Table of band gap, ionisation energy and electron affinity for films with (100) faces

This section records the band gap, ionisation energy and electron affinity calculated for 14 films with (100) faces. All values came from PBE0@PBE calculations carried out in GPAW 26.7.0. The structures used here had previously been relaxed with LDA.

```
crystal	crystal structure	film	band gap (eV)	ionisation energy (eV)	electron affinity (eV)
ZnHgF4(100)	Cmmm	14.0 Å	4.31	10.0	5.643
CO2(100)	P4_12_12	4.0 Å	7.51	9.6	2.136
HfGeO4(100)	Cmmm	9.7 Å	3.30	9.3	6.003
SiGeO4(100)	Pmn2_1	4.1 Å	2.90	8.9	5.987
AlGaO3(100)	C2/m	11.5 Å	5.91	8.5	2.573
InHO2(100)	Pmn2_1	8.1 Å	4.10	7.9	3.767
ZrHfO4(100)	Pmmn	7.1 Å	6.14	7.3	1.124
ZnO(100)	P4_2/mnm	5.6 Å	4.05	7.2	3.195
LiAgS(100)	Cmcm	4.5 Å	4.13	6.7	2.556
HfO2(100)	P4_2/nmc	5.3 Å	4.83	6.0	1.164
Al2InAs3(100)	I-4m2	8.2 Å	2.35	5.9	3.550
Ga2InAs3(100)	Imm2	6.1 Å	1.51	5.7	4.153
IrSbS(100)	Pmn2_1	3.8 Å	1.40	5.6	4.224
Li2Bi2Se3S(100)	Imm2	14.0 Å	1.81	5.5	3.665
```

The table showed a tendency for the band gap to be smaller in crystals where the electron affinity was larger. One exception was ZnHgF4(100), whose electron affinity of 5.643 eV was larger than the 3.550 eV of Al2InAs3(100), while its band gap, 4.31 eV, was larger than that of Al2InAs3(100), 2.35 eV. Splitting the table gave a mean band gap of 4.84 eV for the 8 crystals that contain oxygen and of 2.58 eV for the others.